# Results for crystals of two elements: shear modulus, density, elastic constant C44 and density of states near the Fermi level

Listed below are the shear modulus, density, elastic constant C44 and density of states near the Fermi level of 10 crystals of two elements, each computed at the WC level with SIESTA 5.4.2.

```json
[
  {"crystal": "Pd3Ru", "structure": "Cu3Au type", "shear modulus (GPa)": 97, "density (g/cm³)": 12.20, "C44 (GPa)": 134, "DOS within 0.2 eV of the Fermi level (states/eV per atom)": 1.528},
  {"crystal": "LuMg2", "structure": "P6_3/mmc", "shear modulus (GPa)": 13, "density (g/cm³)": 5.04, "C44 (GPa)": 23, "DOS within 0.2 eV of the Fermi level (states/eV per atom)": 0.899},
  {"crystal": "VN", "structure": "rock salt", "shear modulus (GPa)": 171, "density (g/cm³)": 6.29, "C44 (GPa)": 132, "DOS within 0.2 eV of the Fermi level (states/eV per atom)": 0.835},
  {"crystal": "BaIn3", "structure": "Cu3Au type", "shear modulus (GPa)": 21, "density (g/cm³)": 6.63, "C44 (GPa)": 24, "DOS within 0.2 eV of the Fermi level (states/eV per atom)": 0.616},
  {"crystal": "MnZn3", "structure": "Cu3Au type", "shear modulus (GPa)": 72, "density (g/cm³)": 7.98, "C44 (GPa)": 113, "DOS within 0.2 eV of the Fermi level (states/eV per atom)": 0.535},
  {"crystal": "VH2", "structure": "fluorite", "shear modulus (GPa)": 101, "density (g/cm³)": 4.83, "C44 (GPa)": 107, "DOS within 0.2 eV of the Fermi level (states/eV per atom)": 0.457},
  {"crystal": "Ga2Pt", "structure": "antifluorite", "shear modulus (GPa)": 19, "density (g/cm³)": 10.49, "C44 (GPa)": 21, "DOS within 0.2 eV of the Fermi level (states/eV per atom)": 0.401},
  {"crystal": "Li2Zn", "structure": "P6/mmm", "shear modulus (GPa)": 23, "density (g/cm³)": 3.03, "C44 (GPa)": 12, "DOS within 0.2 eV of the Fermi level (states/eV per atom)": 0.374},
  {"crystal": "PtSn2", "structure": "fluorite", "shear modulus (GPa)": 24, "density (g/cm³)": 10.45, "C44 (GPa)": 20, "DOS within 0.2 eV of the Fermi level (states/eV per atom)": 0.348},
  {"crystal": "HfC", "structure": "rock salt", "shear modulus (GPa)": 192, "density (g/cm³)": 12.89, "C44 (GPa)": 178, "DOS within 0.2 eV of the Fermi level (states/eV per atom)": 0.143}
]
```

The highest elastic constant C44 in the set belonged to HfC, at 178 GPa, while Li2Zn had the lowest elastic constant C44, at 12 GPa. A tendency was seen for the elastic constant C44 to be higher in crystals with a higher shear modulus. Compared with LuMg2, Li2Zn had a higher shear modulus (23 GPa against 13 GPa) but a lower elastic constant C44 (12 GPa against 23 GPa), contrary to the trend.